# Band gaps of crystals that contain gallium

The values in this table are calculated band gaps for 13 crystals that contain gallium, obtained with G0W0@PBEsol as implemented in VASP 6.6.1. The crystal structures were relaxed beforehand with PBEsol. The column of mean atomic mass is derived from the formula alone and involves no calculation.

| crystal | structure | mean atomic mass (u) | band gap (eV) |
|---|---|---|---|
| Al2GaInSe6 | R3 | 71.2 | 0.84 |
| Ga3AlAs4 | P-43m | 67.0 | 1.56 |
| AlGa2As3 | I-4m2 | 65.2 | 1.69 |
| Ga3As2P | Imm2 | 65.0 | 1.75 |
| AgGaS2 | I-42d | 60.4 | 1.78 |
| GaInN2 | Cm | 53.1 | 1.10 |
| YGaN2 | P-4m2 | 46.7 | 1.28 |
| AlGa3P4 | Amm2 | 45.0 | 2.10 |
| GaN | zinc blende | 41.9 | 2.92 |
| Al2GaInN4 | P-42m | 36.8 | 3.09 |
| Al2GaInN4 | Pm | 36.8 | 2.79 |
| Al2GaP3 | I-4m2 | 36.1 | 2.22 |
| Al3Ga2InN6 | Cm | 34.9 | 3.66 |

- Across the table, the mean atomic mass tends to be lower in crystals whose band gap is larger.
- The tendency does not hold for AlGa2As3 and GaInN2. Although the band gap of AlGa2As3, 1.69 eV, is larger than that of GaInN2, 1.10 eV, its mean atomic mass of 65.2 u is higher than the 53.1 u of GaInN2.
- Ga3As2P compared with YGaN2 gives a second exception. Its band gap is larger (1.75 eV against 1.28 eV), and its mean atomic mass is nevertheless higher (65.0 u against 46.7 u).
- At 3.66 eV, the band gap of Al3Ga2InN6 is the largest in the table. The smallest is that of Al2GaInSe6, at 0.84 eV.

These results do not establish that every listed crystal can be synthesized. Some are known only from calculations.